### Minimum direct gaps of crystals of space group I-4m2

VASP was used to calculate the minimum direct gaps of 6 crystals of space group I-4m2 with G0W0@r2SCAN, and the results were entered in the table. The crystal structures had been relaxed beforehand with r2SCAN. Mean atomic masses were taken from the composition given by each formula and were not part of the calculated results.

| crystal | mean atomic mass (u) | minimum direct gap (eV) |
|---|---|---|
| Al3As2P | 43.63 | 2.7 |
| AlGa2P3 | 43.23 | 2.6 |
| AlGa2As3 | 65.20 | 2.0 |
| Ga3As2P | 65.00 | 2.0 |
| AlGa2Sb3 | 88.62 | 1.3 |
| In3As2P | 87.55 | 0.6 |

The crystals with the larger minimum direct gap generally had the lower mean atomic mass. The tendency did not hold for Al3As2P and AlGa2P3. With a larger minimum direct gap (2.7 eV against 2.6 eV), Al3As2P nevertheless had the higher mean atomic mass of the two (43.63 u against 43.23 u). The minimum direct gap decreased at every step along Al3As2P 2.7 eV, Ga3As2P 2.0 eV, In3As2P 0.6 eV, in which only one element changed, moving down its group.